Formation energy, mean nearest-neighbour distance and density calculated for crystals that contain carbon

The table below gives formation energy, mean nearest-neighbour distance and density for 20 crystals that contain carbon. All values were obtained from PBE calculations carried out in VASP.

| crystal | formation energy (eV/atom) | mean nearest-neighbour distance (Å) | density (g/cm³) |
|---|---|---|---|
| BaCO3 (Pnma) | -2.246 | 1.578 | 3.760 |
| CsB2C6 (Amm2) | -0.088 | 1.664 | 2.650 |
| SiC2 (Imm2) | 0.172 | 1.690 | 3.255 |
| GeSiC2 (P3m1) | 0.070 | 1.926 | 4.569 |
| ZrSi3C4 (P3m1) | -0.128 | 1.946 | 3.898 |
| In3B5C (Amm2) | 0.434 | 1.957 | 5.795 |
| Al6C3O2 (R-3m) | -0.685 | 1.970 | 2.950 |
| Si5GeSnC5 (P3) | 0.103 | 1.974 | 4.229 |
| VSi4SnC4 (Imm2) | 0.275 | 2.007 | 4.128 |
| Ta4W2CN5 (Pm) | -0.772 | 2.073 | 14.200 |
| Ta4NbWCN5 (Pm) | -0.952 | 2.078 | 12.977 |
| HfV5CN5 (P3m1) | -0.912 | 2.098 | 7.585 |
| MoC2 (P6_222) | 1.170 | 2.143 | 7.566 |
| Nb4C4N (Cm) | -0.305 | 2.146 | 6.652 |
| Ta2Nb2VC5 (Imm2) | -0.581 | 2.190 | 10.068 |
| Ta2Mo2CN3 (P3m1) | -0.628 | 2.202 | 11.806 |
| Ti4Al2CN (P-3m1) | -0.962 | 2.285 | 4.138 |
| Hf4TiC5 (R-3m) | -0.963 | 2.288 | 11.284 |
| Zr3HfC4 (Cmmm) | -0.945 | 2.342 | 8.027 |
| Ge2Pb5C3 (P3m1) | 1.056 | 2.491 | 8.419 |

The highest formation energy in the table belongs to MoC2 (1.170 eV/atom), and the lowest to BaCO3 (-2.246 eV/atom). The data give no clear sign that the formation energy depends on the density.

Although the density of HfV5CN5 (7.585 g/cm³) is close to that of MoC2 (7.566 g/cm³), their formation energies differ clearly, at -0.912 eV/atom and 1.170 eV/atom. A mean formation energy of 0.410 eV/atom is found for the 3 crystals that contain germanium, compared with -0.477 eV/atom for the rest.